# Results for crystals of space group Pm: effective electron mass and band gap

Here we summarize PBE calculations in CP2K of the effective electron mass and band gap for 13 crystals of space group Pm.

| crystal | electron mass (mₑ) | band gap (eV) |
|---|---|---|
| Mg3Zn4CdS8 | 0.20 | 2.174 |
| SrZrSnPbO6 | 0.43 | 2.311 |
| Si3GeSn2N8 | 0.33 | 1.947 |
| MoSnO5 | 0.50 | 0.787 |
| ZnAl2SiN4 | 0.32 | 2.404 |
| ZrGe3O8 | 0.57 | 2.771 |
| MgGeO2 | 0.66 | 1.184 |
| Li2Al2SeS3 | 0.25 | 1.547 |
| SiGeSnN4 | 0.28 | 1.644 |
| HfSi3GeSnN8 | 0.37 | 2.024 |
| Mg3Zn4CdSe8 | 0.12 | 1.386 |
| BaSrTi2O6 | 0.78 | 2.186 |
| Pb2TeS | 0.59 | 0.515 |

Sorting the crystals by band gap does not put them in any recognizable order of effective electron mass.